Listed are 10 crystals of three elements. For each, elastic constant C44 and transverse speed of sound were calculated with PBE+D3, using VASP 6.6.1.

```
crystal	structure	C44 (GPa)	transverse speed of sound (km/s)
Cd2TeS	P-4m2	16	1.558
CsHgCl3	cubic perovskite	12	1.648
CsPbCl3	cubic perovskite	7	1.731
CsCuCl3	cubic perovskite	25	2.137
Zn2TeS	P-4m2	36	2.301
CsCaCl3	cubic perovskite	13	2.393
LaHS	P4/nmm	47	2.798
Al3SbAs2	I-4m2	46	3.034
ZnGeN2	R-3m	46	3.596
ZnSiN2	R-3m	60	4.568
```

Elastic constant C44 and transverse speed of sound tend to rise together across the table. The tendency does not hold for Cd2TeS compared with CsPbCl3. Although Cd2TeS has the higher elastic constant C44 (16 GPa, against 7 GPa for CsPbCl3), its transverse speed of sound of 1.558 km/s is lower than the 1.731 km/s of CsPbCl3.

Mean transverse speed of sound: 3.488 km/s for the 3 crystals that contain zinc, 2.186 km/s for the rest. Transverse speed of sound ranges from 1.558 km/s for Cd2TeS to 4.568 km/s for ZnSiN2.